### Calculated Debye temperature, shear modulus, volume per atom and formation energy of crystals that contain tellurium

I calculated Debye temperature, shear modulus, volume per atom and formation energy for 12 crystals that contain tellurium with PBE, using VASP 6.6.1. The results are collected in the table below.

| crystal | elastic Debye temperature (K) | shear modulus (GPa) | volume per atom (Å³) | formation energy (eV/atom) |
|---|---|---|---|---|
| Cd3Hg2Te4Se (I-4m2) | 148.26 | 13 | 35.160 | -0.360 |
| Cd2TeSe (P-4m2) | 167.55 | 14 | 32.936 | -0.527 |
| Cd4TeSe3 (P-43m) | 174.14 | 15 | 31.356 | -0.571 |
| Cd5Te2SeS2 (I-4m2) | 181.29 | 15 | 30.638 | -0.536 |
| Ga4TeSeS2 (Pm) | 210.56 | 15 | 27.124 | -0.460 |
| ZnCd3Te2Se2 (Cm) | 180.48 | 16 | 31.132 | -0.528 |
| NbTe4 (P4/mcc) | 185.93 | 20 | 30.382 | -0.323 |
| Zn3CdTe2SeS (Pmm2) | 226.99 | 22 | 27.061 | -0.547 |
| Zn4Te3Se (P3m1) | 224.72 | 23 | 28.047 | -0.501 |
| Sn3PbTe4 (Pm-3m) | 204.83 | 27 | 33.444 | -0.316 |
| Sn2TeS (P4/mmm) | 234.84 | 27 | 29.324 | -0.257 |
| Be2HgTe2Se (I-4m2) | 238.53 | 27 | 24.906 | -0.314 |

The highest Debye temperature in the table belongs to Be2HgTe2Se (238.53 K), the lowest to Cd3Hg2Te4Se (148.26 K). Crystals with a larger volume per atom mostly have a lower Debye temperature.

Sn3PbTe4 and ZnCd3Te2Se2 are an exception. Sn3PbTe4 has the larger volume per atom (33.444 Å³ against 31.132 Å³). Yet its Debye temperature is higher, at 204.83 K against 180.48 K. I separated the 6 crystals that contain cadmium from the rest. Their mean Debye temperature is 179.78 K, that of the rest 216.57 K.